## Crystals of three elements, calculated volume per atom and density

The table lists 16 crystals of three elements with their volume per atom and density, calculated with MACE-MPA-0 in MACE.

| crystal | structure | volume per atom (Å³) | density (g/cm³) |
|---|---|---|---|
| MgIn2O4 | I4/mmm | 12.116 | 6.2 |
| AlNi3Bi | P-6m2 | 15.662 | 8.7 |
| VRuN2 | P-6m2 | 9.198 | 8.1 |
| LaB5C | P4mm | 9.909 | 4.9 |
| Fe4Co3Pd | Im-3m | 12.298 | 8.6 |
| HfTi3O8 | Immm | 11.181 | 5.6 |
| La3InO | Pm-3m | 25.972 | 7.0 |
| ZrTa3Si4 | Pmm2 | 16.288 | 9.5 |
| CoCu3Ag | Imm2 | 13.076 | 9.1 |
| BeCu3S4 | P-43m | 17.158 | 4.0 |
| Cd5HgS6 | P3m1 | 26.459 | 5.0 |
| Cu6AgPt | P-6m2 | 13.231 | 10.7 |
| MgZn3O4 | P3m1 | 12.349 | 4.8 |
| MgCu3O4 | Amm2 | 12.368 | 4.7 |
| HfTiSi2 | Pmmn | 16.177 | 7.3 |
| NdAlAu | P6_3/mmc | 22.749 | 9.0 |

Sorting by the volume per atom gives no clear ordering of the density. The mean atomic mass in u, divided by the volume per atom in Å³ and multiplied by 1.6605, gives the density in g/cm³. Cu6AgPt has the highest density (10.7 g/cm³) and BeCu3S4 the lowest density (4.0 g/cm³). The volume per atom of Fe4Co3Pd (12.298 Å³) is close to that of MgCu3O4 (12.368 Å³). Their densities, 8.6 g/cm³ and 4.7 g/cm³, differ clearly. Split by whether they contain magnesium, the crystals give mean densities of 5.2 g/cm³ (3 crystals) and 7.5 g/cm³ (the rest).